**Crystals that contain oxygen: band gap on the k-point mesh and maximum atomic spin moment**

Here we look at 9 crystals that contain oxygen. Their band gap on the k-point mesh and maximum atomic spin moment were calculated with r2SCAN, using VASP, and are given in the table. For the crystal structures we relied on a previous relaxation done with PBE+U. Gaps under 0.1 eV are given as zero. The mean atomic mass column is simply worked out from each formula.

```
crystal      structure  gap on the k-point mesh (eV)  mean atomic mass (u)  max. spin moment of an atom (μB)
Sr4Fe2O7          Cmce                           1.8                    44                              3.89
Na2Nb2MnO7        Cmcm                           1.7                    33                              4.56
CsV2BiO7        Pmc2_1                           1.8                    51                              0.00
Ca7CoPb2O12         C2                           1.3                    43                              2.60
V2FeNiO8          C2/m                           0.0                    29                              3.99
BaScMnO4          Pnma                           1.4                    43                              3.60
LiTaMnO4        P4_322                           3.2                    44                              4.48
VCr2O5            Cmcm                           0.5                    29                              2.86
KBaNiO3           Cmce                           1.5                    47                              1.76
```

Of all the crystals in the table, LiTaMnO4 has the largest band gap on the k-point mesh (3.2 eV) and V2FeNiO8 the smallest (0.0 eV). Crystals with a larger band gap on the k-point mesh mostly also have a higher mean atomic mass. Sr4Fe2O7 and KBaNiO3 depart from this pattern. The band gap on the k-point mesh is larger for Sr4Fe2O7 (1.8 eV) than for KBaNiO3 (1.5 eV), yet the mean atomic mass of Sr4Fe2O7, at 44 u, is lower than the 47 u found for KBaNiO3. For the 3 crystals in the table that contain vanadium, the mean band gap on the k-point mesh comes to 0.8 eV. For all the others it is 1.8 eV.